### Computed defect formation energy, maximum shift of a host atom and outward shift of the neighbours for copper vacancies in crystals that contain oxygen

We calculated the defect formation energy, maximum shift of a host atom and outward shift of the neighbours of 17 copper vacancies in crystals that contain oxygen using PET-OMat-S as implemented in UPET 0.3.1. The table below collects the values.

```
crystal     crystal structure                                                                 defect  defect formation energy (eV)  max. shift of a host atom (Å)  mean outward shift of neighbours (Å)
InCu7O4                  P2/m                             Cu vacancy (site 4 of 4), cell of 23 atoms                          −0.1                           0.30                                 0.059
Cu2O                 P4_2/nnm  Cu vacancy, +0.8% biaxial strain in the (001) plane, cell of 23 atoms                           0.3                           0.16                                −0.158
Cu7AgO4                  P2/m                             Cu vacancy (site 2 of 4), cell of 23 atoms                           0.6                           0.12                                −0.074
Ba2CuSeO2              P4/mmm                                           Cu vacancy, cell of 23 atoms                           0.6                           0.19                                 0.193
GaCuO2               P6_3/mmc   Cu vacancy, −1% biaxial strain in the (0001) plane, cell of 31 atoms                           0.8                           0.05                                 0.047
AlInCu2O4               P-3m1                                           Cu vacancy, cell of 31 atoms                           0.8                           0.09                                 0.066
GaInCu2O4               P-3m1                                           Cu vacancy, cell of 31 atoms                           0.9                           0.08                                 0.072
Ga3InCu4O8               P2/m                             Cu vacancy (site 1 of 2), cell of 31 atoms                           0.9                           0.07                                 0.060
GaIn3Cu4O8              P-3m1                             Cu vacancy (site 2 of 2), cell of 47 atoms                           1.0                           0.13                                 0.094
InCuO2               P6_3/mmc                                           Cu vacancy, cell of 31 atoms                           1.0                           0.07                                 0.072
Al2CuO4                  Imma                                           Cu vacancy, cell of 27 atoms                           1.1                           0.16                                 0.094
Na3CuO2                  Ibam                                           Cu vacancy, cell of 23 atoms                           1.3                           0.43                                 0.428
CuO                  P4_2/mmc  Cu vacancy, +1.5% biaxial strain in the (001) plane, cell of 31 atoms                           1.3                           0.18                                 0.173
Na2Cu2TeO6               C2/m                                           Cu vacancy, cell of 32 atoms                           1.5                           0.38                                 0.243
CuAgPO4                P2_1/c                                           Cu vacancy, cell of 27 atoms                           1.7                           0.67                                 0.250
In2CuO4                spinel                                           Cu vacancy, cell of 27 atoms                           2.8                           0.18                                 0.172
LaCu7O12                 Im-3                             Cu vacancy (6-fold site), cell of 39 atoms                           3.5                           0.16                                 0.124
```

The outward shift of the neighbours ranged from −0.158 Å for the Cu vacancy in Cu2O to 0.428 Å for the Cu vacancy in Na3CuO2. Broadly, the crystals with the larger outward shifts of the neighbours were also those with the higher defect formation energies. One exception was the Cu vacancy in Ba2CuSeO2 compared with the Cu vacancy in InCuO2. Its outward shift of the neighbours was larger, at 0.193 Å versus 0.072 Å, but its defect formation energy, at 0.6 eV, was lower than the 1.0 eV of the Cu vacancy in InCuO2. A similar departure appeared when the Cu vacancy in Na3CuO2 was set beside the Cu vacancy in LaCu7O12. Although the outward shift of the neighbours of the Cu vacancy in Na3CuO2 was larger, at 0.428 Å to 0.124 Å, its defect formation energy was lower, at 1.3 eV against 3.5 eV. The outward shift of the neighbours hardly separated the Cu vacancy in CuO from the Cu vacancy in In2CuO4 (0.173 Å against 0.172 Å). The defect formation energy did, at 1.3 eV against 2.8 eV. Each defect carried no charge, and its energy was counted relative to the pure elements with which atoms were exchanged.